## Table of bulk modulus and elastic constant C11 for crystals of space group P-4m2

The following bulk modulus and elastic constant C11 of 7 crystals of space group P-4m2 were calculated with UPET at the PET-OMat-S level. The mean atomic mass needs no calculation of the crystal and is derived from the formula alone.

| crystal | mean atomic mass (u) | bulk modulus (GPa) | C11 (GPa) |
|---|---|---|---|
| In6Sb5As | 114 | 40.0 | 68.7 |
| In6Sb5N | 109 | 42.0 | 69.8 |
| In6Sb5P | 111 | 40.6 | 70.1 |
| Lu2FeRuSi2 | 94 | 103.5 | 186.0 |
| Ti3VO8 | 27 | 173.8 | 233.6 |
| HfTaC2 | 96 | 187.3 | 279.6 |
| Hf3TiMo8 | 113 | 196.6 | 281.2 |

Among these crystals, the highest elastic constant C11 belongs to Hf3TiMo8 and the lowest elastic constant C11 to In6Sb5As. The bulk modulus tends to follow the elastic constant C11: a higher elastic constant C11 usually comes with a higher bulk modulus.

The tendency does not hold for In6Sb5P and In6Sb5N. With a higher elastic constant C11 (70.1 GPa against 69.8 GPa), In6Sb5P still has a lower bulk modulus (40.6 GPa against 42.0 GPa). Going down the group in In6Sb5N 69.8 GPa, In6Sb5P 70.1 GPa, In6Sb5As 68.7 GPa, the elastic constant C11 changes direction along the way. The mean elastic constant C11 is 69.5 GPa for the 3 crystals that contain indium and 245.1 GPa for all others.